## Table of density and volume per atom for crystals that contain nitrogen

We calculated the density and volume per atom of 15 crystals that contain nitrogen with optPBE-vdW. The calculations were run in VASP. The results are in the table. The column with the mean atomic mass needs no calculation. The formula is enough to find it.

\begin{tabular}{lrrr}
\hline
crystal & density (g/cm³) & volume per atom (Å³) & mean atomic mass (u) \\
\hline
Ta2N (P-31m) & 15.3 & 13.60 & 125.3 \\
Ta3VN2 (P3m1) & 13.3 & 12.97 & 103.6 \\
ZrNbW2N2 (Amm2) & 11.6 & 13.81 & 96.6 \\
ZrTiW2N2 (Amm2) & 11.0 & 13.45 & 89.1 \\
CdGeN2 (R-3m) & 5.2 & 17.04 & 53.3 \\
ZrN (rock salt) & 7.1 & 12.25 & 52.6 \\
ZnAlSeN (R3m) & 4.8 & 16.17 & 46.3 \\
CuCSN (R3m) & 2.9 & 17.72 & 30.4 \\
B2AsN (P-4m2) & 4.7 & 9.81 & 27.6 \\
TiAlN2 (R-3m) & 4.7 & 9.13 & 25.7 \\
ScAlN2 (Cmmm) & 3.2 & 13.12 & 25.0 \\
ScAl3N4 (Amm2) & 3.1 & 12.08 & 22.7 \\
AlN (P4\_2/mnm) & 3.1 & 11.10 & 20.5 \\
C4S3N5 (P-1) & 2.1 & 14.25 & 17.9 \\
AlB2N3 (P3m1) & 3.3 & 7.55 & 15.1 \\
\hline
\end{tabular}

Of all the crystals, Ta2N has the highest density (15.3 g/cm³). C4S3N5 has the lowest density (2.1 g/cm³). There is a trend in the table. Crystals with a higher mean atomic mass tend to have a higher density. CuCSN does not fit the trend when compared with AlB2N3. It has the higher mean atomic mass of the two (30.4 u and 15.1 u). However, its density is lower (2.9 g/cm³ and 3.3 g/cm³). Density is mass per volume. CuCSN has heavier atoms, but its volume per atom is 17.72 Å³, while that of AlB2N3 is 7.55 Å³. This is why CuCSN is less dense. 6 crystals in the table contain aluminium. Their mean density is 3.7 g/cm³. The other crystals have a mean density of 8.1 g/cm³.